# Crystals of space group C2 that contain tin and their density of states near the Fermi level, mean nearest-neighbour distance and band gap

Each of the 8 crystals of space group C2 that contain tin below appears with its density of states near the Fermi level, mean nearest-neighbour distance and band gap, computed with r2SCAN in the unnamed plane-wave code.

| crystal | DOS within 0.2 eV of the Fermi level (states/eV per atom) | mean nearest-neighbour distance (Å) | band gap (eV) |
|---|---|---|---|
| Cu4PdSn | 0.303 | 2.63 | 0.000 |
| NiCu4Sn | 0.376 | 2.56 | 0.000 |
| Cu5Sn | 0.276 | 2.60 | 0.000 |
| AgAuSn3 | 0.353 | 2.82 | 0.000 |
| Ag5Sn | 0.276 | 2.93 | 0.000 |
| Cu4AuSn | 0.255 | 2.63 | 0.000 |
| Cu4AgSn | 0.271 | 2.61 | 0.000 |
| Au5Sn | 0.272 | 2.91 | 0.000 |

The mean nearest-neighbour distance ranges from 2.56 Å for NiCu4Sn to 2.93 Å for Ag5Sn. No clear connection between mean nearest-neighbour distance and density of states near the Fermi level appears in these data.